The elastic constant C44 and transverse speed of sound of crystals that contain nitrogen, as calculated

Below are the elastic constant C44 and transverse speed of sound of 11 crystals that contain nitrogen, all calculated with MACE-MPA-0 in MACE.

| crystal | structure | C44 (GPa) | transverse speed of sound (km/s) |
|---|---|---|---|
| InBSbN | R3m | 17.4 | 1.917 |
| Al2Ga6As7N | P3m1 | 28.4 | 2.426 |
| Ti3W3C2N4 | P3m1 | 95.3 | 2.737 |
| Zr3Ge3N8 | R3 | 38.7 | 2.884 |
| HfCrN2 | P-3m1 | 55.7 | 2.890 |
| TaSiN2 | P3m1 | 89.0 | 3.179 |
| Zr3N4 | Fd-3m | 79.5 | 3.284 |
| Hf2TaC2N | P-3m1 | 200.5 | 3.779 |
| ZrTiN2 | P4/mmm | 100.5 | 4.476 |
| YSc2AlN4 | R-3m | 123.4 | 5.055 |
| Ti5NbN6 | P-3m1 | 195.1 | 5.133 |

The highest transverse speed of sound belongs to Ti5NbN6 (5.133 km/s), while InBSbN has the lowest (1.917 km/s). On the whole, the elastic constant C44 rises with the transverse speed of sound in this table.

HfCrN2 doesn't follow this. Its transverse speed of sound is higher than that of Ti3W3C2N4 (2.890 km/s against 2.737 km/s), yet its elastic constant C44, 55.7 GPa, is lower than the 95.3 GPa of Ti3W3C2N4. Comparing YSc2AlN4 with Hf2TaC2N also breaks the pattern. With 5.055 km/s, YSc2AlN4 has the higher transverse speed of sound of the two (against 3.779 km/s for Hf2TaC2N), while its elastic constant C44 of 123.4 GPa is lower than the 200.5 GPa of Hf2TaC2N. On average, the transverse speed of sound is 4.115 km/s for the 3 crystals that contain titanium and 3.177 km/s for the others.